# Results for crystals of space group P-4m2: degree of spin polarisation near the Fermi level, density of states near the Fermi level and maximum atomic spin moment

For 6 crystals of space group P-4m2, I calculated the degree of spin polarisation near the Fermi level, density of states near the Fermi level and maximum atomic spin moment with PW91 as implemented in PySCF 2.15.1. The results are collected in the following table. Before these calculations, I relaxed all structures with PBEsol. I derived the mean atomic mass from the chemical formula, not from the calculations.

```
crystal   mean atomic mass (u)  degree of spin polarisation (%)  DOS within 0.2 eV of the Fermi level (states/eV per atom)  max. spin moment of an atom (μB)
Gd2AuSn4                 140.9                                3                                                       0.45                             7.135
Gd2AuBi4                 192.5                                9                                                       0.48                             7.122
Gd2AuSb4                 142.6                                3                                                       0.44                             7.103
Gd2AuAs4                 115.9                                8                                                       0.44                             7.027
Mn2NCl                    39.8                               44                                                       0.64                             2.801
VGe2Sn                    78.7                               88                                                       0.69                             1.366
```

The density of states near the Fermi level and the degree of spin polarisation near the Fermi level mostly rise together in this table: a higher density of states near the Fermi level usually goes with a higher degree of spin polarisation near the Fermi level. For Gd2AuSn4 and Gd2AuAs4, the trend is reversed: Gd2AuSn4 has the higher density of states near the Fermi level of the two (0.45 states/eV per atom and 0.44 states/eV per atom), but the degree of spin polarisation near the Fermi level of Gd2AuSn4 (3 %) is lower than that of Gd2AuAs4 (8 %).